In this section I turn to 8 crystals of four elements. Their degrees of spin polarisation near the Fermi level, as listed below, come from calculations with PBE+U that I carried out in GPAW 26.7.0. Before these calculations, I relaxed the structures with a different method, PBE. The mean atomic mass is derived from the formula of each crystal and not from the calculations.

| crystal | mean atomic mass (u) | degree of spin polarisation (%) |
|---|---|---|
| LaFeBiO (P4/nmm) | 104.93 | 32.78 |
| ZnCuPb2O6 (R3) | 63.93 | 87.67 |
| AlFeBi2O6 (P4/mmm) | 59.68 | 45.95 |
| LaCoSO2 (Pmm2) | 52.38 | 58.66 |
| La2MnFeO6 (Fm-3m) | 48.46 | 16.29 |
| ZnCuSn2O6 (R3) | 46.23 | 99.69 |
| ZnCuGe2O6 (R3) | 37.02 | 99.97 |
| Ti2ZnCuO6 (R3) | 32.07 | 100.00 |

The highest degree of spin polarisation near the Fermi level in the table belongs to Ti2ZnCuO6 and the lowest to La2MnFeO6. Looking down the table, I see that the crystals with a higher degree of spin polarisation near the Fermi level mostly show a lower mean atomic mass. A counterexample: ZnCuPb2O6 (degree of spin polarisation near the Fermi level 87.67 %, mean atomic mass 63.93 u) and La2MnFeO6 (degree of spin polarisation near the Fermi level 16.29 %, mean atomic mass 48.46 u). The degree of spin polarisation near the Fermi level of ZnCuPb2O6 is higher, yet its mean atomic mass is higher. Averaged over the 4 crystals that contain copper, the degree of spin polarisation near the Fermi level is 96.83 %. For the remaining crystals the mean is 38.42 %.